Calculations with UPET 0.3.1 at the PET-OMAD-S level furnish the volume per atom and formation energy of the 11 crystals that contain sulfur collected in the following table. The column giving the mean atomic mass is derived from the formula, not from the calculations.

| crystal | volume per atom (Å³) | mean atomic mass (u) | formation energy (eV/atom) |
|---|---|---|---|
| MgCdS2 (R-3m) | 18.6 | 50 | -1.002 |
| Na3Li4AgS4 (P-43m) | 18.8 | 28 | -1.024 |
| ZrHfS4 (P-4m2) | 19.9 | 66 | -1.383 |
| AgGaS2 (Pmn2_1) | 21.3 | 60 | -0.431 |
| Zn2Cd3Se2S3 (Cm) | 23.6 | 72 | -0.657 |
| SnPb3S4 (P4/mmm) | 25.2 | 109 | -0.526 |
| Hg5Se2S3 (I-4m2) | 26.7 | 126 | -0.190 |
| ZnHg3Te2S2 (Cm) | 27.9 | 123 | -0.230 |
| Pb2TeS (C2/m) | 29.5 | 144 | -0.430 |
| MgPbSeS (P3m1) | 30.2 | 86 | -0.763 |
| Y3AgTeSeS3 (P-6) | 36.1 | 75 | -1.171 |

The extremes of formation energy are found in Hg5Se2S3 (-0.190 eV/atom) and ZrHfS4 (-1.383 eV/atom). The formation energy and the mean atomic mass broadly rise together: where the one is higher, the other is usually higher as well. The tendency does not hold for AgGaS2 and MgPbSeS. Although the formation energy of AgGaS2 is higher (-0.431 eV/atom as against -0.763 eV/atom), its mean atomic mass of 60 u is lower than the 86 u of MgPbSeS. Consider AgGaS2 and Pb2TeS. Their formation energies are nearly equal, -0.431 eV/atom against -0.430 eV/atom, whereas their mean atomic masses, 60 u against 144 u, are not.